I calculated the densities of states near the Fermi level of 13 crystals of space group P-6m2 that contain nitrogen with LDA in FLEUR and list the results in the table below. The geometries come from an earlier relaxation with PBEsol, not from the method used for the properties. The mean atomic mass in the table is not a result of the calculations but follows directly from each formula.

| crystal | mean atomic mass (u) | DOS within 0.2 eV of the Fermi level (states/eV per atom) |
|---|---|---|
| TaW2N3 | 98 | 0.41 |
| TaW2CN2 | 98 | 0.30 |
| HfWN2 | 98 | 0.31 |
| HfTaN2 | 97 | 0.32 |
| Ta2NbN3 | 83 | 0.08 |
| TiTa3N4 | 81 | 0.46 |
| Ta2VN3 | 76 | 0.09 |
| HfNb2WN4 | 76 | 0.34 |
| HfNbN2 | 75 | 0.34 |
| HfVN2 | 64 | 0.43 |
| HfNb3N4 | 64 | 0.19 |
| TiMo3N4 | 49 | 0.45 |
| Nb3VN4 | 48 | 0.28 |

The density of states near the Fermi level ranges from 0.08 states/eV per atom for Ta2NbN3 to 0.46 states/eV per atom for TiTa3N4. Sorting the crystals by mean atomic mass reveals no clear pattern in the density of states near the Fermi level. The density of states near the Fermi level decreases monotonically in the series HfVN2 0.43 states/eV per atom, HfNbN2 0.34 states/eV per atom, HfTaN2 0.32 states/eV per atom.